**Crystals of space group P3m1 and their Poisson's ratio and elastic constant C44**

Here you find calculated Poisson's ratio and elastic constant C44 for 11 crystals of space group P3m1. The method is PBE, and the program is the unnamed code.

| crystal | Poisson's ratio | C44 (GPa) |
|---|---|---|
| Al3NiPt | 0.2658 | 82 |
| ZnHgTeSe | 0.3302 | 14 |
| ZrSiC2 | 0.4050 | 3 |
| Si5C | 0.2384 | 61 |
| GaIn2Sb2As | 0.2678 | 21 |
| Cd2SeS | 0.3529 | 14 |
| In3Sb2As | 0.2855 | 18 |
| AlIn2P3 | 0.2734 | 31 |
| Al2AsP | 0.2631 | 34 |
| Zn2Cd4TeS5 | 0.3353 | 17 |
| Ga3As2P | 0.2270 | 39 |

ZrSiC2 has the highest Poisson's ratio in the table, with 0.4050. Ga3As2P has the lowest Poisson's ratio, with 0.2270. As a rule, a higher elastic constant C44 comes with a lower Poisson's ratio. There may be exceptions. Take Al3NiPt and Ga3As2P. The elastic constant C44 of Al3NiPt is higher (82 GPa vs. 39 GPa), but its Poisson's ratio is higher (0.2658 vs. 0.2270). This goes against the trend. Split the table into two groups. The 3 crystals that contain phosphorus have a mean Poisson's ratio of 0.2545. The rest have a mean of 0.3101.